In this example we consider 9 crystals that contain potassium. For each of them the formation energy, minimum direct gap and density were calculated at the r2SCAN level using VASP, and the results are collected in the following table.

```
crystal     structure  formation energy (eV/atom)  minimum direct gap (eV)  density (g/cm³)
K4ZnAsP           R3m                     -0.5550                      1.3            2.204
KBiS2            R-3m                     -0.9414                      2.1            4.758
K2PtI3Br         Amm2                     -1.2325                      1.4            4.338
KLiSn4Cl10       I422                     -1.3375                      3.3            3.372
K2GeSnCl6          Pm                     -1.5308                      3.5            2.664
K2YAuCl6        Fm-3m                     -1.8955                      3.1            3.207
K2MoO4         spinel                     -2.2777                      5.0            3.231
KAlMo2O8        P-3m1                     -2.4852                      4.3            3.425
KHf2BiO6       P4/mmm                     -2.9017                      3.3            8.530
```

The table suggests an inverse connection between formation energy and minimum direct gap. Crystals with a higher formation energy usually show a smaller minimum direct gap. Not every crystal fits this picture. For K2MoO4 the formation energy is -2.2777 eV/atom, which is higher than the -2.9017 eV/atom of KHf2BiO6, but for KHf2BiO6 the minimum direct gap is 3.3 eV, and that of K2MoO4, 5.0 eV, is larger. If we separate the 3 crystals that contain oxygen from the rest, we find an average minimum direct gap of 4.2 eV for this group and 2.5 eV for the remaining crystals. The minimum direct gap ranges from 1.3 eV for K4ZnAsP to 5.0 eV for K2MoO4.